# Results for phosphorus vacancies: maximum gap near the Fermi level and defect formation energy

The table below lists maximum gap near the Fermi level and defect formation energy for 13 phosphorus vacancies. All values were calculated with PBEsol in the unnamed code.

```
crystal        crystal structure                                                                                         defect  max. gap near the Fermi level (eV)  defect formation energy (eV)
Al2InP3                     P3m1  P vacancy (next to 1 Al and 3 In), −2.4% biaxial strain in the (0001) plane, cell of 23 atoms                                0.43                         1.783
GaP                         C2/m                           P vacancy, −1% biaxial strain in the (11-20) plane, cell of 35 atoms                                0.46                         1.875
BeSnAsP                       Cc                                                                    P vacancy, cell of 31 atoms                                0.29                         2.042
AlGa2In2P5                    Cm                                            P vacancy (next to 2 Ga and 2 In), cell of 29 atoms                                0.95                         2.724
Ga5AsP4                       Cm                                                      P vacancy (site 4 of 4), cell of 29 atoms                                0.56                         3.458
Ga2AsP                     P-4m2                                                                    P vacancy, cell of 31 atoms                                0.45                         3.474
Al5Ga3AsP7                   R3m                                                      P vacancy (site 3 of 7), cell of 47 atoms                                0.25                         3.475
Ga5InP6                       Cm                                                      P vacancy (site 4 of 4), cell of 35 atoms                                0.58                         3.530
Al3GaP4                    P-43m                                                                    P vacancy, cell of 31 atoms                                1.01                         3.981
Al4AsP3                     Amm2                                                      P vacancy (site 2 of 2), cell of 31 atoms                                0.68                         4.069
Al6GaP7                       Cm                                                      P vacancy (site 1 of 7), cell of 41 atoms                                1.21                         4.119
Ti3Ag2P6TeO24                 R3                                                      P vacancy (site 2 of 2), cell of 35 atoms                                1.34                        12.513
AlPO4                        I-4                           P vacancy, −1.5% biaxial strain in the (001) plane, cell of 47 atoms                                3.27                        16.998
```

The maximum gap near the Fermi level ranges from 0.25 eV for the P vacancy in Al5Ga3AsP7 to 3.27 eV for the P vacancy in AlPO4. In most cases, a higher defect formation energy goes with a larger maximum gap near the Fermi level. The P vacancy in Al5Ga3AsP7 and the P vacancy in GaP do not fit. With 3.475 eV against 1.875 eV, the P vacancy in Al5Ga3AsP7 has the higher defect formation energy. Its maximum gap near the Fermi level, 0.25 eV, is nonetheless smaller than that of the P vacancy in GaP, 0.46 eV. Compare also the P vacancy in Ga2AsP with the P vacancy in AlGa2In2P5. The defect formation energy is higher for the P vacancy in Ga2AsP (3.474 eV) than for the P vacancy in AlGa2In2P5 (2.724 eV). The maximum gap near the Fermi level does not follow. It is smaller for the P vacancy in Ga2AsP (0.45 eV) than for the P vacancy in AlGa2In2P5 (0.95 eV). For crystals that contain arsenic (5 of them), the average maximum gap near the Fermi level is 0.45 eV. For the others it is 1.16 eV. The defect energies assume neutral defects. Atoms added or removed come from or go to the pure elements.